We calculated the work function and density of states near the Fermi level of 9 films with (110) faces that contain cobalt with PBE in GPAW with local orbitals. The table collects the results.

```
crystal       crystal structure                    film  work function (eV)  DOS within 0.2 eV of the Fermi level (states/eV per atom)
FeCo3(110)               P4/mmm                   5.3 Å                 3.7                                                       1.12
FeCo(110)             CsCl type                  10.0 Å                 4.1                                                       0.72
CoCu3(110)                Fm-3m                   6.1 Å                 4.2                                                       0.99
MnGaCo2(110)            Heusler                   4.0 Å                 4.3                                                       1.26
Al2CoCu(110)               Cmme                   6.4 Å                 4.6                                                       0.65
TiAlCo2(110)                  –  8 Å, Ti at the surface                 4.7                                                       0.90
AlCo(110)                     –  8 Å, Al at the surface                 4.8                                                       0.72
CoSi2(110)             fluorite                   7.6 Å                 4.8                                                       0.68
CoRuSi2(110)             P4/mmm                   6.2 Å                 4.9                                                       0.43
```

The density of states near the Fermi level ranges from 0.43 states/eV per atom for CoRuSi2(110) to 1.26 states/eV per atom for MnGaCo2(110). As a tendency, a smaller work function is found together with a higher density of states near the Fermi level. AlCo(110) runs against this tendency: its density of states near the Fermi level is higher than that of Al2CoCu(110) (0.72 states/eV per atom vs. 0.65 states/eV per atom), but its work function is larger (4.8 eV vs. 4.6 eV). Likewise, MnGaCo2(110) has a higher density of states near the Fermi level than FeCo(110) (1.26 states/eV per atom vs. 0.72 states/eV per atom) but a larger work function (4.3 eV vs. 4.1 eV).